### Band gap, mean nearest-neighbour distance, energy above the bulk and layer spacing in sheets that contain molybdenum

Calculations with PBE+D3(BJ) in the unnamed plane-wave code give the band gap, mean nearest-neighbour distance, energy above the bulk and layer spacing shown here. The set holds 17 sheets that contain molybdenum.

| crystal | form | band gap (eV) | mean nearest-neighbour distance (Å) | energy above the bulk (J/m²) | layer spacing (Å) |
|---|---|---|---|---|---|
| ReMoS4 | 3 layers | 0.0 | 2.3857 | 0.595 | 6.0197 |
| ReMo4S10 | 2 layers | 0.0 | 2.3954 | 0.593 | 6.0129 |
| MoS2 | 5 layers | 0.8 | 2.4002 | 0.556 | 6.0076 |
| WMo2S6 | 4 layers | 0.9 | 2.4023 | 0.575 | 6.0204 |
| W2MoS6 | 3 layers | 1.1 | 2.4039 | 0.568 | 6.0420 |
| W4MoS10 | 2 layers | 1.3 | 2.4062 | 0.568 | 6.0543 |
| W2MoSeS5 | 2 layers | 1.3 | 2.4170 | 0.571 | 6.1185 |
| MoSeS | 5 layers | 0.8 | 2.4403 | 0.559 | 6.2505 |
| Mo3TeSeS4 | 2 layers | 1.0 | 2.4452 | 0.577 | 6.3519 |
| WMoSe3S | 2 layers | 1.1 | 2.4689 | 0.591 | 6.3305 |
| Mo3Se5S | 2 layers | 1.1 | 2.4836 | 0.574 | 6.3240 |
| MoPBr | 3 layers | 0.0 | 2.4919 | 1.125 | 6.1566 |
| MoTeS | 3 layers | 0.0 | 2.5168 | 0.859 | 6.4292 |
| MoSe2 | 3 layers | 0.9 | 2.5274 | 0.583 | 6.3775 |
| NbMoSe4 | 4 layers | 0.0 | 2.5462 | 0.636 | 6.2782 |
| TaMoSe4 | 2 layers | 0.0 | 2.5528 | 0.622 | 6.2987 |
| MoTe2 | 3 layers | 0.0 | 2.7310 | 0.608 | 6.6624 |

Crystals with a larger mean nearest-neighbour distance mostly have a larger layer spacing as well. The trend is not strict. NbMoSe4 goes against this. Its mean nearest-neighbour distance is larger than that of Mo3TeSeS4, 2.5462 Å against 2.4452 Å. Yet its layer spacing is smaller: 6.2782 Å against 6.3519 Å.